The table below lists the density, formation energy, band gap and volume per atom of 7 crystals that contain cadmium, all calculated with PBE+SOC in SIESTA.

| crystal | structure | density (g/cm³) | formation energy (eV/atom) | band gap (eV) | volume per atom (Å³) |
|---|---|---|---|---|---|
| Cs2CdHgH6 | Fm-3m | 6.02 | -0.103 | 0.000 | 16.131 |
| SrCd | CsCl type | 5.07 | -0.363 | 0.000 | 32.781 |
| CaCdAsI | Pmm2 | 3.72 | -0.794 | 1.148 | 39.566 |
| MgZn2CdS4 | Pm | 3.62 | -0.928 | 1.879 | 22.678 |
| Cs2CdHgCl6 | Fm-3m | 4.28 | -1.570 | 0.765 | 30.735 |
| Cs2CdHgF6 | Fm-3m | 5.92 | -2.435 | 2.026 | 19.435 |
| CsCdF3 | cubic perovskite | 5.46 | -2.704 | 3.343 | 18.395 |

Cs2CdHgH6 has the highest formation energy in the table at -0.103 eV/atom, while CsCdF3 has the lowest at -2.704 eV/atom. Crystals with a larger band gap tend to have a lower formation energy, though the trend is not strict. The trend breaks for CaCdAsI relative to Cs2CdHgCl6, where a larger band gap (1.148 eV rather than 0.765 eV) comes with a formation energy that is higher, namely -0.794 eV/atom rather than -1.570 eV/atom. Averaged over the 4 entries that contain caesium, the formation energy is -1.703 eV/atom, while the remaining crystals average -0.695 eV/atom.